Crystals of space group I4/mcm that contain nickel: density, lattice parameter a and minimum optical phonon frequency

Using the unnamed code at the PBEsol level, we obtain the density, lattice parameter a and minimum optical phonon frequency for 6 crystals of space group I4/mcm that contain nickel. The table below summarizes them.

| crystal | density (g/cm³) | a (Å) | min. optical phonon at Γ (cm⁻¹) |
|---|---|---|---|
| Ti2Ni | 5.953 | 5.97 | 137.93 |
| Al5Ni | 3.465 | 6.16 | 125.98 |
| Zr2Ni | 7.546 | 6.42 | 125.18 |
| Nb2Ni | 8.879 | 6.16 | 94.35 |
| Hf2Ni | 13.327 | 6.35 | 93.82 |
| In2Ni | 8.833 | 6.34 | 88.52 |

Ti2Ni shows the highest minimum optical phonon frequency in the table (137.93 cm⁻¹), while In2Ni shows the lowest (88.52 cm⁻¹). The density and the minimum optical phonon frequency largely run against each other: where the density is higher, the minimum optical phonon frequency is usually lower. One exception concerns Ti2Ni and Al5Ni: Ti2Ni has the higher density, 5.953 g/cm³ compared with 3.465 g/cm³, but its minimum optical phonon frequency, 137.93 cm⁻¹, is higher than the 125.98 cm⁻¹ of Al5Ni. In the series Ti2Ni 137.93 cm⁻¹, Zr2Ni 125.18 cm⁻¹, Hf2Ni 93.82 cm⁻¹, one element descends its group and the minimum optical phonon frequency declines with every substitution.